The table holds calculated effective hole mass, effective electron mass and band gap of 9 crystals with the zinc-blende structure. Method: mBJ. Program: VASP 6.6.1. These calculations start from structures relaxed with another method, PBEsol. The mean atomic mass comes from the formula, not from the calculations.

| crystal | hole mass (mₑ) | electron mass (mₑ) | mean atomic mass (u) | band gap (eV) |
|---|---|---|---|---|
| BN | 0.557 | 0.40 | 12 | 5.800 |
| MgSe | 0.718 | 0.27 | 52 | 4.048 |
| ZnSe | 0.398 | 0.19 | 72 | 2.869 |
| BeTe | 0.325 | 0.39 | 68 | 2.642 |
| ZnTe | 0.304 | 0.17 | 96 | 2.573 |
| SiC | 0.509 | 0.32 | 20 | 2.346 |
| AlSb | 0.233 | 0.32 | 74 | 1.754 |
| InP | 0.245 | 0.12 | 73 | 1.619 |
| SiGe | 0.189 | 0.29 | 50 | 1.175 |

The band gap is largest for BN (5.800 eV) and smallest for SiGe (1.175 eV). A larger band gap mostly goes with a larger effective hole mass. BeTe does not follow this. Its band gap is larger than that of SiC, 2.642 eV against 2.346 eV. Yet its effective hole mass is smaller: 0.325 mₑ against 0.509 mₑ.